### Comparing crystals of space group Cm that contain nitrogen by effective electron mass and band gap

Below you will find 8 crystals of space group Cm that contain nitrogen. Their effective electron mass and band gap were calculated with r2SCAN, and VASP 6.6.1 was the program used. One detail to keep in mind is that the crystal structures were relaxed with PBEsol before these calculations were made. The mean atomic mass in the table is not a calculated result. It follows directly from the chemical formula.

| crystal | mean atomic mass (u) | electron mass (mₑ) | band gap (eV) |
|---|---|---|---|
| ScIn3N4 | 56 | 0.149 | 1.1 |
| AlGaIn4N6 | 53 | 0.100 | 0.8 |
| SiGe3Sn2N8 | 43 | 0.186 | 1.6 |
| Al3In2BN6 | 34 | 0.267 | 2.0 |
| Sc6AlInN8 | 33 | 0.348 | 0.9 |
| Sc2AlN3 | 26 | 0.587 | 1.7 |
| GaAl3N4 | 26 | 0.282 | 4.1 |
| Sc2Al3BN6 | 22 | 1.371 | 3.3 |

A quick scan shows that the band gap ranges from 0.8 eV for AlGaIn4N6 up to 4.1 eV for GaAl3N4. As a general pattern, the band gap tends to be smaller where the mean atomic mass is higher. Some crystals may not follow it.

Looking closely, SiGe3Sn2N8 and Sc6AlInN8 do not fit the pattern. The mean atomic mass is 43 u for SiGe3Sn2N8 and 33 u for Sc6AlInN8, while the band gap is 1.6 eV for SiGe3Sn2N8 and 0.9 eV for Sc6AlInN8, so the band gap of SiGe3Sn2N8 is larger. Here is another way to group the data. Taking only the 4 crystals that contain indium, the mean band gap is 1.2 eV. All the others give 2.7 eV.